# Calculated band gaps of crystals of space group R3m

The table below lists the band gaps of 11 crystals of space group R3m, calculated with AM05 in ABINIT. Before these calculations, the structures were relaxed with PBE. Unlike the other columns, the mean atomic mass comes from the formula alone and not from the calculations.

| crystal | band gap (eV) | mean atomic mass (u) |
|---|---|---|
| Pb2SeS | 0.8 | 131.4 |
| GaAlAs2 | 0.6 | 61.6 |
| SrCaBr2Cl2 | 4.6 | 59.7 |
| AlGaSbN | 0.0 | 58.1 |
| AlGaAsN | 0.0 | 46.4 |
| Na3LiBr3Cl | 4.4 | 43.9 |
| B2SbN | 0.0 | 39.3 |
| KNbO3 | 2.4 | 36.0 |
| AlGaPN | 0.0 | 35.4 |
| Na3LiBrCl3 | 4.6 | 32.8 |
| B2PN | 0.2 | 16.7 |

For the 3 crystals in the table that contain chlorine, the mean band gap comes to 4.5 eV. The remaining crystals have a mean of 0.5 eV. For the crystals listed, the band gap and the mean atomic mass appear to be unrelated in any clear way. Some of the crystals here exist only on paper, and calculations of this kind cannot show whether all of them can be made.